The table below lists the elastic constant C44, Young's modulus, Poisson's ratio and mean nearest-neighbour distance of 13 crystals of space group P4/mmm, all calculated with CHGNet 0.3.0 in the chgnet package.

| crystal | C44 (GPa) | Young's modulus (GPa) | Poisson's ratio | mean nearest-neighbour distance (Å) |
|---|---|---|---|---|
| CuSnPF | 0.7 | 40.6 | 0.404 | 2.277 |
| ZnSnPF | 5.1 | 54.5 | 0.378 | 2.365 |
| SrCdO2 | 9.6 | 75.3 | 0.362 | 2.331 |
| SrCoCO2 | 24.0 | 146.5 | 0.333 | 2.046 |
| CaCoCO2 | 25.3 | 133.7 | 0.347 | 2.002 |
| Sr3HfNb2O9 | 34.1 | 141.7 | 0.339 | 2.208 |
| CsGaRu2O6 | 34.1 | 157.5 | 0.329 | 1.991 |
| Ba2VBiO6 | 35.8 | 131.3 | 0.291 | 2.193 |
| CsGaTc2O6 | 40.3 | 170.3 | 0.314 | 2.003 |
| KLaSn2O6 | 57.6 | 166.2 | 0.306 | 2.212 |
| Sr3HfSn2O9 | 59.4 | 187.8 | 0.301 | 2.227 |
| Ba2VFeO6 | 66.1 | 159.1 | 0.292 | 2.124 |
| LiTiO2 | 69.9 | 145.4 | 0.338 | 1.986 |

On the whole, the elastic constant C44 and the Young's modulus go up together: a higher elastic constant C44 tends to come with a higher Young's modulus. The trend breaks for Ba2VBiO6 and SrCoCO2. Ba2VBiO6 has an elastic constant C44 of 35.8 GPa and SrCoCO2 one of 24.0 GPa, yet the Young's modulus is 131.3 GPa for Ba2VBiO6 and 146.5 GPa for SrCoCO2, so lower for Ba2VBiO6. The highest Young's modulus in the table belongs to Sr3HfSn2O9 (187.8 GPa), the lowest Young's modulus to CuSnPF (40.6 GPa).